For 13 crystals that contain gallium, we calculated the effective hole mass and volume per atom with revTPSS, using VASP 6.6.1. The results are collected in the following table.

```
crystal         structure  hole mass (mₑ)  volume per atom (Å³)
Al2Ga2InAs5            Cm             0.2                23.914
Ga4InAs5              I-4             0.1                23.877
GaInP2              P-4m2             0.2                22.969
Ga6In2SbAsP6           P1             0.1                22.900
GaAlAs2               R3m             0.2                22.886
AlGa4As5              I-4             0.1                22.871
Al3Ga2As3P2          Imm2             0.2                21.906
GaP           zinc blende             0.2                20.300
Ga2CS                P3m1             0.3                16.072
YAlGaN3              Imm2             0.4                11.033
GaAl3N4             P-43m             1.0                10.765
LuAlGa2O6              R3             1.9                10.211
Al2GaN3            I4/mmm             0.7                 8.745
```

Of all crystals here, Al2GaN3 comes out with the smallest volume per atom, 8.745 Å³. At the other end is Al2Ga2InAs5, with 23.914 Å³. The volume per atom and the effective hole mass tend to move in opposite directions: where the volume per atom is larger, the effective hole mass is usually smaller. This does not hold for Al2Ga2InAs5 and AlGa4As5. The volume per atom of Al2Ga2InAs5 is larger (23.914 Å³ against 22.871 Å³), but its effective hole mass of 0.2 mₑ is larger than the 0.1 mₑ of AlGa4As5.